Distance to the site's neighbours, density of states near the Fermi level and change in volume per atom results for point defects in crystals that contain silicon

Calculations with PBEsol in VASP 6.6.1 were carried out for 11 point defects in crystals that contain silicon. The table lists the resulting distance to the site's neighbours, density of states near the Fermi level and change in volume per atom.

<table>
<tr><th>crystal</th><th>crystal structure</th><th>defect</th><th>mean distance to neighbours (Å)</th><th>DOS within 0.4 eV of the Fermi level (states/eV per atom)</th><th>change in volume (%)</th></tr>
<tr><td>La2CuSi3</td><td>P-6m2</td><td>Ba-doped, cell of 24 atoms</td><td>3.267</td><td>0.55</td><td>2.076</td></tr>
<tr><td>HfTiSi2</td><td>P2_1/m</td><td>25% W</td><td>2.625</td><td>0.43</td><td>-2.767</td></tr>
<tr><td>Zr2CoNiSi4</td><td>Pm</td><td>25% Hf</td><td>2.979</td><td>0.40</td><td>-0.305</td></tr>
<tr><td>VSi5C6</td><td>P-4m2</td><td>20% Sb</td><td>2.122</td><td>0.33</td><td>8.108</td></tr>
<tr><td>CoNi2PtSi4</td><td>Pm</td><td>12.5% Ga</td><td>2.517</td><td>0.29</td><td>1.188</td></tr>
<tr><td>WMoSi2Ge2</td><td>P4mm</td><td>V-doped, cell of 24 atoms</td><td>2.626</td><td>0.23</td><td>-0.633</td></tr>
<tr><td>CaSi2</td><td>R-3m</td><td>6.25% Al</td><td>2.395</td><td>0.20</td><td>1.274</td></tr>
<tr><td>SiSn</td><td>I-4m2</td><td>16.7% Ga</td><td>2.512</td><td>0.19</td><td>-3.793</td></tr>
<tr><td>WSi2</td><td>I4/mmm</td><td>Cr-doped, cell of 27 atoms</td><td>2.567</td><td>0.14</td><td>-1.214</td></tr>
<tr><td>Si5GeC4</td><td>I-4m2</td><td>25% P</td><td>2.214</td><td>0.12</td><td>22.591</td></tr>
<tr><td>Si4GeSn3</td><td>P-43m</td><td>C-doped, cell of 32 atoms</td><td>2.000</td><td>0.08</td><td>-4.037</td></tr>
</table>

A higher density of states near the Fermi level mostly went together with a larger distance to the site's neighbours. VSi5C6 with 20% Sb and Cr-doped WSi2 went against this trend. VSi5C6 with 20% Sb had the higher density of states near the Fermi level of the two (0.33 states/eV per atom against 0.14 states/eV per atom), yet its distance to the site's neighbours was smaller: 2.122 Å against 2.567 Å. The distance to the site's neighbours ranged from 2.000 Å for C-doped Si4GeSn3 to 3.267 Å for Ba-doped La2CuSi3. The 3 crystals that contain germanium had a mean distance to the site's neighbours of 2.280 Å, the others one of 2.623 Å.